Calculated values of Poisson's ratio and formation energy for crystals that contain lithium

We calculated the Poisson's ratio and formation energy of 10 crystals that contain lithium with PBEsol in VASP. The table reports the results.

```json
[
  {"crystal": "LiMgF3 (cubic perovskite)", "Poisson's ratio": 0.268, "formation energy (eV/atom)": -3.122},
  {"crystal": "Na3LiH4 (Pm-3m)", "Poisson's ratio": 0.160, "formation energy (eV/atom)": -0.230},
  {"crystal": "LiCdAgSiSe4 (I-4)", "Poisson's ratio": 0.350, "formation energy (eV/atom)": -0.559},
  {"crystal": "LiAuO (Cmme)", "Poisson's ratio": 0.428, "formation energy (eV/atom)": -0.937},
  {"crystal": "Li3TaSe3S (R3m)", "Poisson's ratio": 0.270, "formation energy (eV/atom)": -1.018},
  {"crystal": "LiAg2Sn (Heusler)", "Poisson's ratio": 0.371, "formation energy (eV/atom)": -0.256},
  {"crystal": "LiZnCu2 (Heusler)", "Poisson's ratio": 0.366, "formation energy (eV/atom)": -0.085},
  {"crystal": "Li8PH2N (I-4)", "Poisson's ratio": 0.398, "formation energy (eV/atom)": -0.456},
  {"crystal": "NaLi2LaBi2 (P-3m1)", "Poisson's ratio": 0.186, "formation energy (eV/atom)": -0.727},
  {"crystal": "LiCl (rock salt)", "Poisson's ratio": 0.225, "formation energy (eV/atom)": -1.877}
]
```

Among these crystals, LiZnCu2 reaches the highest formation energy. The crystal with the lowest formation energy is LiMgF3. Sorting the crystals by Poisson's ratio leaves their formation energies without a recognizable pattern. LiMgF3 and Li3TaSe3S have nearly the same Poisson's ratio, 0.268 and 0.270. Their formation energies differ clearly, at −3.122 eV/atom and −1.018 eV/atom.